Crystals that contain lead: density, volume per atom and formation energy

Here we compare 10 crystals that contain lead. For each one the table gives the density, volume per atom and formation energy. The values come from MACE-MPA-0 calculations in MACE.

| crystal | structure | density (g/cm³) | volume per atom (Å³) | formation energy (eV/atom) |
|---|---|---|---|---|
| InAgPb2 | P-6m2 | 8.97 | 29.5 | 0.09 |
| Ge3PbSe2S2 | Imm2 | 5.29 | 25.4 | -0.28 |
| SnPb3Te2S2 | P4/mmm | 7.07 | 31.1 | -0.38 |
| Pb8Se5S3 | Pmmm | 7.65 | 29.2 | -0.56 |
| SrPb3O4 | I4mm | 7.14 | 22.5 | -1.58 |
| NbPb2BiO6 | Pmm2 | 7.51 | 18.0 | -1.77 |
| TiRuPb2O6 | I4/m | 8.65 | 12.7 | -1.78 |
| TiSnPb2O6 | Amm2 | 8.17 | 13.8 | -1.99 |
| La2TiPbO6 | P4/mmm | 7.08 | 14.7 | -2.50 |
| Ba2TiPbO6 | Amm2 | 6.80 | 15.3 | -2.52 |

The table shows a trend. The formation energy is usually higher in crystals whose volume per atom is larger. An exception is Ba2TiPbO6 against TiRuPb2O6: Ba2TiPbO6 has the larger volume per atom of the two (15.3 Å³ against 12.7 Å³), yet its formation energy of -2.52 eV/atom is lower than that of TiRuPb2O6 (-1.78 eV/atom). At the top of the volume per atom scale stands SnPb3Te2S2, with 31.1 Å³. At the bottom stands TiRuPb2O6, with 12.7 Å³.

We cannot tell from these calculations whether all the crystals can be made. Some of them are so far only on paper.